Computed mean nearest-neighbour distance, elastic constant C33 and bulk modulus for crystals of space group P4/mmm

We report here the mean nearest-neighbour distance, elastic constant C33 and bulk modulus of 6 crystals of space group P4/mmm, as calculated at the PBEsol level in VASP.

```
crystal	mean nearest-neighbour distance (Å)	C33 (GPa)	bulk modulus (GPa)
Sr6SbPN2	2.7395	119.3	52
Cd2Rh	2.7106	182.1	104
Al3Cu	2.6341	183.9	98
BaNbPO2	2.3226	248.6	133
ZrMoC2	2.2301	660.5	289
Sr2HfNbO6	2.1896	366.0	182
```

- A higher bulk modulus is, on the whole, accompanied by a higher elastic constant C33.
- Cd2Rh and Al3Cu depart from this pattern: with 104 GPa against 98 GPa, Cd2Rh has the higher bulk modulus, yet its elastic constant C33 of 182.1 GPa is lower than the 183.9 GPa found for Al3Cu.
- Of the crystals considered, ZrMoC2 has the highest bulk modulus, at 289 GPa, whereas Sr6SbPN2, at 52 GPa, has the lowest.